**Calculated density, lattice parameter b, band gap and formation energy for crystals of space group Pm that contain phosphorus**

All values in the table are calculated results: the density, lattice parameter b, band gap and formation energy of 15 crystals of space group Pm that contain phosphorus, obtained with PBEsol in SIESTA.

```
crystal      density (g/cm³)   b (Å)  band gap (eV)  formation energy (eV/atom)
Al2B2PN3               3.192  2.8229            0.0                       −0.76
Al2B2P3N               2.776  3.3176            0.0                       −0.45
Zr4GeP7                5.458  3.4997            0.0                       −1.07
Al5InP4N2              3.142  3.6899            0.4                       −0.59
AlIn2P2N               4.613  3.8270            0.0                       −0.27
AlIn5B2P8              4.283  3.8725            0.2                       −0.07
Al3Ga4InP8             3.537  3.9140            1.4                       −0.42
ScAl2GaP4              2.790  3.9226            1.4                       −0.58
AlGa3As3P              4.551  3.9890            1.0                       −0.37
GaInP2                 4.433  4.0199            0.8                       −0.27
AlGa2In5P8             4.323  4.0605            0.9                       −0.27
Ga2In2AsP3             4.677  4.0633            0.2                       −0.24
In5BSbAs4P             5.443  4.1649            0.0                        0.02
AlIn3As3P              4.944  4.2128            0.4                       −0.26
AlIn5SbAs4P            5.164  4.2928            0.0                       −0.20
```

The largest lattice parameter b we found belongs to AlIn5SbAs4P, at 4.2928 Å. The smallest belongs to Al2B2PN3, at 2.8229 Å. Crystals with a larger lattice parameter b mostly also have a higher formation energy. AlGa2In5P8 and AlIn5B2P8 depart from this pattern. The lattice parameter b is larger for AlGa2In5P8 (4.0605 Å) than for AlIn5B2P8 (3.8725 Å), yet the formation energy of AlGa2In5P8, at −0.27 eV/atom, is lower than the −0.07 eV/atom found for AlIn5B2P8. We split the table into the 4 crystals that contain nitrogen and the others. The mean lattice parameter b is 3.4144 Å for the first group and 4.0011 Å for the second. The band gaps here come from PBEsol, which usually gives values smaller than measured ones.